Crystals that contain oxygen and their band gap, density and mean nearest-neighbour distance

The table lists 8 crystals that contain oxygen. For each crystal it gives the band gap, density and mean nearest-neighbour distance. All values were calculated with r2SCAN in the unnamed plane-wave code.

```
crystal	structure	band gap (eV)	density (g/cm³)	mean nearest-neighbour distance (Å)
LaScTa2O8	Cm	3.895	6.960	1.9766
Ba2RuSnO6	P4/mmm	0.000	7.290	2.1870
ZrSn3O8	Cm	2.698	5.581	1.9905
Ca2ZrNbO6	I4/m	0.000	4.689	2.1144
HfSnO4	P-42_1m	3.353	8.090	2.0680
NaYO2	R-3m	5.160	4.333	2.3448
MgZn3O4	Pm	1.804	5.001	1.9674
Ca2LiOsO6	Fm-3m	0.000	5.577	2.0396
```

The highest density belongs to HfSnO4, with 8.090 g/cm³. The lowest belongs to NaYO2, with 4.333 g/cm³. The density and the mean nearest-neighbour distance seem unrelated in this set. Consider the 3 crystals that contain tin. On average their density is 6.987 g/cm³. The other crystals average 5.312 g/cm³.